### Volume per atom and birefringence computed for crystals of three elements

The table lists the volume per atom and birefringence of 6 crystals of three elements, calculated with r2SCAN+D4 in the unnamed code.

```
crystal	volume per atom (Å³)	birefringence, extraordinary less ordinary index
LiInSe2 (I-42d)	25.959	0.0722
SrCaO2 (P4/mmm)	15.488	0.0005
AlIn3N4 (P-43m)	14.007	0.0000
RbMgF3 (cubic perovskite)	13.307	0.0000
Be4S3O (P-43m)	12.128	0.0000
LaAlO3 (R-3c)	10.826	-0.0119
```

Compared pair by pair, the crystal whose volume per atom is larger usually has the higher birefringence too. The 3 crystals that contain oxygen have a mean volume per atom of 12.814 Å³, the others a mean of 17.758 Å³.